# Substitution energy and density of states near the Fermi level of gallium-doped crystals that contain germanium

Here we collect 11 gallium-doped crystals that contain germanium together with their substitution energy and density of states near the Fermi level. Every value was calculated with PBE, using GPAW.

| crystal | crystal structure | defect | substitution energy (eV) | DOS within 0.4 eV of the Fermi level (states/eV per atom) |
|---|---|---|---|---|
| Pt4SiGe | C2/m | Ga-doped, cell of 24 atoms | 0.533 | 0.291 |
| GeSn2C | Cm | Ga-doped, cell of 36 atoms | -0.583 | 0.121 |
| Ge | R-3 | Ga-doped, cell of 32 atoms | 0.095 | 0.166 |
| SiGe4C5 | Cm | Ga-doped, cell of 30 atoms | -0.054 | 0.068 |
| Ge7Sn | Pmm2 | Ga-doped, cell of 32 atoms | -0.080 | 0.114 |
| PdIrGe | P4/nmm | Ga-doped, cell of 24 atoms | 0.208 | 0.717 |
| BaAlGe | P-6m2 | Ga-doped, +2.25% biaxial strain in the (0001) plane, cell of 24 atoms | -0.180 | 0.543 |
| WMoSi3Ge | P4mm | Ga-doped, cell of 24 atoms | -0.085 | 0.197 |
| Si5GeSnC5 | P3m1 | Ga-doped, cell of 48 atoms | 0.495 | 0.093 |
| Pt2Ge | P-62m | Ga-doped, cell of 27 atoms | -0.333 | 0.274 |
| W3Si5Ge | Imm2 | Ga-doped, cell of 27 atoms | 0.535 | 0.192 |

We find no clear connection between the density of states near the Fermi level and the substitution energy of these crystals. Of all the crystals in the table, Ga-doped W3Si5Ge has the highest substitution energy, 0.535 eV, and Ga-doped GeSn2C the lowest, -0.583 eV. The mean substitution energy is 0.285 eV for the 5 crystals that contain silicon and -0.145 eV for all the others. All defects here are neutral. Their energies are given for atoms exchanged with the pure elements.